# Notes on formation energy, shear modulus, static permittivity and transverse speed of sound of crystals that contain tin

This table holds the formation energy, shear modulus, static permittivity and transverse speed of sound of 14 crystals that contain tin, calculated with PBEsol in VASP 6.6.1.

| crystal | structure | formation energy (eV/atom) | shear modulus (GPa) | static relative permittivity | transverse speed of sound (km/s) |
|---|---|---|---|---|---|
| Si2GeSnO8 | P-1 | -2.2298 | 147 | 14.21 | 5.112 |
| HfSi2SnO8 | Immm | -2.6092 | 131 | 15.94 | 4.447 |
| HfSiGeSnO8 | Pm | -2.4057 | 118 | 15.91 | 4.112 |
| HfSnO4 | Cmmm | -2.7003 | 97 | 16.95 | 3.457 |
| SiSn3O8 | P2 | -1.9562 | 95 | 13.80 | 3.818 |
| Ge5SnN8 | I-4 | -0.0736 | 84 | 14.03 | 3.764 |
| Mg4TiSnO8 | F-43m | -2.6717 | 76 | 9.97 | 4.219 |
| Zn2GeSnO6 | C2/m | -1.6220 | 70 | 13.43 | 3.394 |
| Hf2SiSnO8 | I-4m2 | -2.8566 | 69 | 38.24 | 3.047 |
| Mg2SnO4 | spinel | -2.3516 | 67 | 9.75 | 3.703 |
| HfTi2SnO8 | P2 | -2.8966 | 49 | 19.38 | 2.929 |
| SnSb2O6 | P-31m | -1.4713 | 44 | 23.99 | 2.720 |
| Sc2TiSnO7 | Cm | -2.9291 | 43 | 12.14 | 3.247 |
| TiSiGeSnO8 | P1 | -2.2389 | 12 | 5.53 | 1.995 |

Si2GeSnO8 has the highest transverse speed of sound in the table, 5.112 km/s, and TiSiGeSnO8 has the lowest transverse speed of sound, 1.995 km/s. Sorting by shear modulus roughly sorts by transverse speed of sound too, since higher shear moduli tend to come with higher transverse speeds of sound. I note HfSnO4 against Mg4TiSnO8 as an exception: the shear modulus is 97 GPa vs. 76 GPa, so the shear modulus of HfSnO4 is higher, while its transverse speed of sound, 3.457 km/s, is lower than the 4.219 km/s I get for Mg4TiSnO8.